**Computed band gap, electron affinity and ionisation energy for a set of films that contain phosphorus**

For 13 films that contain phosphorus, the band gap, electron affinity and ionisation energy were calculated with r2SCAN+rVV10 using VASP, and the results are gathered in the following table. Before these calculations were carried out, the crystal structures had been relaxed with a different method, PBEsol.

| crystal | crystal structure | film | band gap (eV) | electron affinity (eV) | ionisation energy (eV) |
|---|---|---|---|---|---|
| ScPO4(110) | I4_1/amd | 4.7 Å | 4.7 | 3.51 | 8.2 |
| Al3Ga2AsP4(11-20) | R3m | 7.8 Å | 1.5 | 4.29 | 5.8 |
| Al5As3P2(100) | I-4m2 | 5.9 Å | 0.5 | 5.16 | 5.7 |
| AlGaInP3(010) | Imm2 | 5.9 Å | 0.6 | 4.95 | 5.5 |
| InP(110) | – | 10 Å, P at the surface | 1.3 | 4.13 | 5.4 |
| Ga2In2AsP2N(11-20) | – | 8 Å, N at the surface | 1.3 | 4.09 | 5.4 |
| In3As2P(11-20) | P3m1 | 8.5 Å | 1.3 | 3.94 | 5.3 |
| Ga2In2SbAsP2(11-20) | – | 8 Å, Sb at the surface | 1.5 | 3.74 | 5.2 |
| Al2SbP(11-20) | R3m | 10.3 Å | 0.6 | 4.59 | 5.2 |
| In5As2P3(110) | – | 10 Å, As at the surface | 1.1 | 4.03 | 5.2 |
| In2SbP(11-20) | P3m1 | 8.7 Å | 1.4 | 3.79 | 5.2 |
| In5P3N2(110) | – | 10 Å, N at the surface | 0.2 | 4.72 | 4.9 |
| In5Sb2P3(110) | – | 10 Å, Sb at the surface | 0.5 | 3.98 | 4.4 |

Within this set, ScPO4(110) has the largest band gap, at 4.7 eV, whereas In5P3N2(110) has the smallest band gap, at 0.2 eV. The band gap and the electron affinity tend to run in opposite directions here: a larger band gap usually goes together with a smaller electron affinity. An exception can be seen in Al3Ga2AsP4(11-20) compared with In5Sb2P3(110), since Al3Ga2AsP4(11-20) has a larger band gap (1.5 eV as opposed to 0.5 eV) but a larger electron affinity (4.29 eV as opposed to 3.98 eV).